For 6 crystals that contain bismuth, effective hole mass and effective electron mass were computed at the SCAN level with VASP, as listed below. Geometry relaxation was done separately, with rev-vdW-DF2. Mean atomic mass comes from the formula, not from the calculations.

| crystal | structure | hole mass (mₑ) | electron mass (mₑ) | mean atomic mass (u) |
|---|---|---|---|---|
| Ge2BiSbTe5 | P3m1 | 0.04 | 0.1 | 123.8 |
| BiSbTe2S | Cm | 0.24 | 0.2 | 123.6 |
| BiSbSe2S | Cm | 0.34 | 0.2 | 104.1 |
| Bi2Sb2TeSe3S2 | Cm | 0.49 | 0.2 | 109.0 |
| Bi2Sb2Te3SeS2 | Cm | 0.25 | 0.3 | 118.7 |
| BiSbTeSeS | Cm | 0.85 | 0.4 | 113.9 |

Of all entries, BiSbTeSeS reaches the largest effective hole mass (0.85 mₑ), while Ge2BiSbTe5 has the smallest (0.04 mₑ). The mean atomic mass and the effective hole mass tend to move in opposite directions across the table. Counterexample: BiSbTeSeS, mean atomic mass 113.9 u, effective hole mass 0.85 mₑ, against BiSbSe2S, mean atomic mass 104.1 u, effective hole mass 0.34 mₑ. The mean atomic mass is higher for BiSbTeSeS, the effective hole mass larger. The calculations leave open whether all of these crystals can be made. A few exist only on paper.